This brief collects calculated values of minimum direct gap and formation energy for 16 crystals that contain gallium. All calculations were done with PBE+D3 in CP2K 2026.2.

```
crystal,structure,minimum direct gap (eV),formation energy (eV/atom)
ZnGa2S4,I-4,2.30,-0.909
AlGaIn2O6,P-6m2,1.91,-2.020
AlGa2InO6,Cm,1.79,-1.965
Al2GaAs2P,Cm,1.68,-0.504
GaN,zinc blende,1.56,-0.568
Ga3AsP2,P3m1,0.96,-0.437
Ga3InP4,Amm2,0.91,-0.411
Ga2BP3,P3m1,0.89,-0.258
AlGaInP3,P3m1,0.84,-0.433
GaSe,P-6m2,0.67,-0.630
GaIn2P3,I-4m2,0.66,-0.306
GaIn3P4,P-43m,0.66,-0.295
Ga3InN4,Amm2,0.66,-0.366
Al2GaP2N,I-4m2,0.38,-0.636
AlGa2SbAs2,I-4m2,0.21,-0.318
GaInBP3,P3m1,0.18,-0.068
```

Crystals with a larger minimum direct gap tend to have a lower formation energy. One exception is Ga3InP4. Its minimum direct gap of 0.91 eV is larger than the 0.38 eV of Al2GaP2N, but its formation energy, -0.411 eV/atom, is higher than that of Al2GaP2N, -0.636 eV/atom. Among these crystals, ZnGa2S4 has the largest minimum direct gap (2.30 eV) and GaInBP3 the smallest (0.18 eV).